Calculated minimum direct gap and mean nearest-neighbour distance of crystals that contain oxygen

Calculations with r2SCAN in the unnamed plane-wave code gave the minimum direct gap and mean nearest-neighbour distance of 12 crystals that contain oxygen. These values are collected in the table. The mean atomic mass is not a calculated result. It follows from the formula.

```
crystal     structure  minimum direct gap (eV)  mean nearest-neighbour distance (Å)  mean atomic mass (u)
MgSiO3           Cmcm                      6.0                               1.8435                    20
Li2TaPO6          R-3                      4.5                               1.7853                    32
AlInSiGeO7         P1                      3.8                               1.7269                    32
RbClO3            R3m                      5.7                               1.8079                    34
MgZn5O6          P3m1                      1.5                               1.9703                    37
Zn7CdO8          Amm2                      0.9                               1.9808                    44
Y2HfSiO7           Cm                      5.3                               1.8499                    45
Ta2NbPO10          Pm                      2.4                               1.7633                    46
Li2HfWO6         P4/m                      2.6                               2.0153                    47
K3Ta2NbO9      P4/mmm                      2.7                               2.1605                    48
Sr2ZrSnO6       Fm-3m                      5.0                               2.2119                    48
SrWO4          I4_1/a                      5.0                               1.9178                    56
```

In minimum direct gap, MgSiO3 leads the table with 6.0 eV. Zn7CdO8 comes last with 0.9 eV. The mean atomic mass and the minimum direct gap are not clearly related here. The mean minimum direct gap is 5.0 eV for the 3 crystals that contain silicon. It is 3.4 eV for the remaining ones.